**Crystals of space group P-6m2: longitudinal speed of sound, Poisson's ratio and Young's modulus**

This table gathers the longitudinal speed of sound, Poisson's ratio and Young's modulus of 6 crystals of space group P-6m2, all computed at the RPBE level with SIESTA.

```
crystal     longitudinal speed of sound (km/s)  Poisson's ratio  Young's modulus (GPa)
MgCd3                                      2.8             0.37                   29.6
Ba2AgAuBi2                                 2.8             0.25                   51.1
RbPb2PBr2                                  2.7             0.29                   31.0
NaLiHg                                     2.3             0.30                   21.8
NaAuHg                                     2.3             0.34                   35.5
MgPb3                                      2.2             0.40                   19.1
```

Crystals with a higher Young's modulus tend, on the whole, to have a lower Poisson's ratio. One departure from the rule concerns MgCd3 and NaLiHg. Although MgCd3 has the higher Young's modulus (29.6 GPa, compared with 21.8 GPa), its Poisson's ratio of 0.37 is higher than the 0.30 of NaLiHg.